The table below lists Debye temperature, Young's modulus, formation energy and minimum optical phonon frequency for 13 crystals with the half-Heusler structure. All values were calculated with PBE in GPAW 26.7.0.

| crystal | elastic Debye temperature (K) | Young's modulus (GPa) | formation energy (eV/atom) | min. optical phonon at Γ (cm⁻¹) |
|---|---|---|---|---|
| TiPtSi | 359.65 | 178.7 | -0.9241 | 248 |
| IrMoSi | 330.38 | 181.0 | -0.2722 | 237 |
| TiFeP | 493.94 | 178.7 | -0.6914 | 228 |
| ZrCoAs | 430.12 | 209.3 | -0.8807 | 214 |
| ZrPtSi | 328.19 | 166.4 | -1.0219 | 205 |
| HfCoSi | 309.71 | 134.9 | -0.5587 | 196 |
| HfPtSi | 294.03 | 171.2 | -0.9819 | 178 |
| LiScSn | 320.84 | 80.3 | -0.3516 | 162 |
| AlGaAu | 220.03 | 71.5 | -0.3347 | 153 |
| YPdBi | 232.84 | 96.9 | -0.9623 | 121 |
| LiMgBi | 187.05 | 38.4 | -0.2718 | 115 |
| YRuBi | 222.43 | 89.8 | -0.2773 | 107 |
| KInSn | 167.84 | 30.2 | -0.0772 | 105 |

Crystals with a higher minimum optical phonon frequency mostly have a higher Debye temperature as well. It is a tendency, not a strict rule. TiPtSi and TiFeP go against this. TiPtSi has the higher minimum optical phonon frequency, 248 cm⁻¹ against 228 cm⁻¹. Yet its Debye temperature is lower, 359.65 K against 493.94 K. IrMoSi and ZrCoAs also go against the tendency. With 237 cm⁻¹ against 214 cm⁻¹, IrMoSi has the higher minimum optical phonon frequency. Its Debye temperature of 330.38 K is still lower than the 430.12 K of ZrCoAs. The minimum optical phonon frequency of TiPtSi is the highest here, 248 cm⁻¹. The minimum optical phonon frequency of KInSn is the lowest, 105 cm⁻¹.